A survey of outward shift of the neighbours and maximum shift of a host atom in point defects in crystals that contain tungsten

The table below lists the calculated outward shift of the neighbours and maximum shift of a host atom of 15 point defects in crystals that contain tungsten. All values were obtained with SevenNet-0 in SevenNet.

| crystal | crystal structure | defect | mean outward shift of neighbours (Å) | max. shift of a host atom (Å) |
|---|---|---|---|---|
| WB2 | P6_3/mmc | B vacancy (site 2 of 3), cell of 47 atoms | −0.040 | 0.044 |
| WMoS4 | – | S vacancy (next to 1 Mo and 2 W), sheet, cell of 35 atoms | −0.001 | 0.086 |
| WSe2 | – | Se vacancy, sheet, cell of 35 atoms | 0.027 | 0.099 |
| WB | I4_1/amd | W vacancy, cell of 31 atoms | −0.042 | 0.165 |
| Ta2WMoN4 | P-6m2 | Ta-on-W antisite, cell of 32 atoms | 0.006 | 0.187 |
| WS2 | – | W-on-S antisite, sheet, cell of 36 atoms | 0.169 | 0.207 |
| Hf2W2C3 | R-3m | C-on-Hf antisite, cell of 28 atoms | 0.041 | 0.209 |
| ReWO6 | P4/mmm | O vacancy (next to 1 Re and 1 W), cell of 31 atoms | 0.086 | 0.272 |
| MgZnW2O8 | P2 | W vacancy (site 2 of 2), cell of 23 atoms | 0.166 | 0.314 |
| WP | WC type | P vacancy, cell of 35 atoms | −0.151 | 0.365 |
| HfTi2WO8 | Cmm2 | Ti vacancy (site 2 of 2), cell of 23 atoms | 0.233 | 0.373 |
| NbIr2WO8 | Cmmm | O vacancy (next to 2 Ir and 1 Nb), cell of 23 atoms | −0.352 | 0.537 |
| CaWO4 | I4_1/a | Ca vacancy, cell of 23 atoms | 0.221 | 0.621 |
| Li2NiW2O8 | P-1 | W vacancy, cell of 25 atoms | 0.325 | 0.624 |
| WO3 | P2_1/c | W vacancy (site 1 of 2), cell of 31 atoms | −0.320 | 1.887 |

Of all the entries, the W vacancy in Li2NiW2O8 shows the largest outward shift of the neighbours and the O vacancy in NbIr2WO8 the smallest: 0.325 Å against −0.352 Å. The outward shift of the neighbours does not appear to follow the maximum shift of a host atom in any recognisable way here.